### Computed values for crystals of space group Cm: band gap, formation energy and lattice parameter c

Calculated with r2SCAN+SOC in the unnamed plane-wave code, the band gap, formation energy and lattice parameter c of 9 crystals of space group Cm are set out below. Mean atomic masses are taken from the formulae and do not come from the calculations.

| crystal | band gap (eV) | formation energy (eV/atom) | mean atomic mass (u) | c (Å) |
|---|---|---|---|---|
| Al2GaSb2As | 0.966 | −0.344 | 73.69 | 5.993 |
| Al2InSb2As | 0.869 | −0.334 | 81.20 | 6.131 |
| Ga3BAs3N | 0.000 | −0.142 | 57.34 | 6.424 |
| TaAg2Pt2 | 0.000 | −0.244 | 157.37 | 6.431 |
| ZnCu2SiSeS3 | 1.435 | −0.636 | 49.46 | 6.494 |
| Ga3BSb3N | 0.000 | 0.122 | 74.91 | 7.048 |
| ZnHgSe2 | 0.345 | −0.539 | 105.98 | 7.248 |
| Zn3In3As2PTe3 | 0.535 | −0.464 | 92.02 | 7.456 |
| VMoSiGe3 | 0.000 | −0.153 | 65.48 | 9.211 |

Of the crystals listed, 3 contain zinc. Their mean band gap is 0.772 eV, compared with 0.306 eV for the others. There is a general tendency for a larger band gap to be accompanied by a lower formation energy. One departure from the tendency involves Al2GaSb2As and ZnHgSe2. Although Al2GaSb2As has the larger band gap of the two, at 0.966 eV against 0.345 eV, its formation energy of −0.344 eV/atom is higher than the −0.539 eV/atom of ZnHgSe2.